The minimum direct gaps of 8 crystals that contain hydrogen were calculated with GPAW 26.7.0 at the PBEsol+D3(BJ) level and are collected in the table. The geometries used here come from an earlier relaxation with HSE06+D3. The mean atomic mass is not a calculated result but follows from the formula.

| crystal | mean atomic mass (u) | minimum direct gap (eV) |
|---|---|---|
| SiH9C3Cl (P2_1/m) | 7.76 | 5.8 |
| SnH9C3Cl (P2_1/m) | 14.23 | 4.7 |
| PbH9C3Cl (P2_1/m) | 20.55 | 3.9 |
| H3C4S (P2_1/c) | 10.39 | 2.8 |
| HgH14C14N2Cl2O (P-1) | 14.64 | 2.2 |
| CdH14C14N2Cl2O (P-1) | 12.05 | 2.1 |
| ZnH14C14N2Cl2O (P-1) | 10.66 | 2.1 |
| H3C4S2NO (P-1) | 13.20 | 1.3 |

Knowing the minimum direct gap of a crystal here says little about its mean atomic mass.